Computed minimum direct gaps of crystals with the rock-salt structure

Calculations with PBE0 in PySCF yield the minimum direct gaps for 7 crystals with the rock-salt structure. These values make up the table. A separate relaxation with r2SCAN supplied the crystal structures. The formula alone fixes the mean atomic mass listed in the table.

```
crystal,mean atomic mass (u),minimum direct gap (eV)
LiCl,21.2,8.5
AgBr,93.9,4.3
BaS,84.7,4.1
AgI,117.4,3.9
InI,120.9,2.4
PbTe,167.4,1.8
SnTe,123.2,0.9
```

The minimum direct gap is largest for LiCl (8.5 eV). It is smallest for SnTe (0.9 eV). On the whole, the crystals with the higher mean atomic mass are those with the smaller minimum direct gap. One exception is AgBr. Its mean atomic mass of 93.9 u exceeds the 84.7 u of BaS, but its minimum direct gap (4.3 eV) is larger than that of BaS (4.1 eV).